## Films with (11-20) faces that contain tellurium: electron affinity, minimum direct gap and ionisation energy

Listed below are 10 films with (11-20) faces that contain tellurium together with their electron affinity, minimum direct gap and ionisation energy. The values come from LDA calculations performed in GPAW 26.7.0. All calculations start from structures relaxed with PBEsol.

```
crystal,crystal structure,film,electron affinity (eV),minimum direct gap (eV),ionisation energy (eV)
AlAuTe2(11-20),P3m1,4.4 Å,3.55,2.1,5.44
GeSnTe2(11-20),C2/m,4.3 Å,3.93,0.7,4.50
Cd2HgTe2Se(11-20),P3m1,9.0 Å,4.45,1.0,5.45
GeTe(11-20),R3m,4.2 Å,4.06,0.7,4.56
Pb2TeSe(11-20),R-3m,8.9 Å,3.90,0.9,4.81
TlBiTeSe(11-20),R3m,6.5 Å,4.43,0.4,4.65
Zn2TeSe(11-20),P3m1,4.1 Å,3.07,2.9,5.95
HgCdTe2(11-20),P3m1,6.9 Å,4.15,1.4,5.50
ZnCdTe2(11-20),R3m,4.4 Å,3.26,2.3,5.54
MgCdTe2(11-20),P3m1,6.9 Å,3.72,2.1,5.83
```

Among the crystals listed, Zn2TeSe(11-20) has the largest minimum direct gap, at 2.9 eV, while TlBiTeSe(11-20) has the smallest, at 0.4 eV. There is a general tendency for the ionisation energy to increase along with the minimum direct gap, with some departures from it. The trend does not hold for AlAuTe2(11-20) and HgCdTe2(11-20). Although the minimum direct gap of AlAuTe2(11-20) is larger (2.1 eV compared with 1.4 eV), its ionisation energy of 5.44 eV is lower than the 5.50 eV of HgCdTe2(11-20).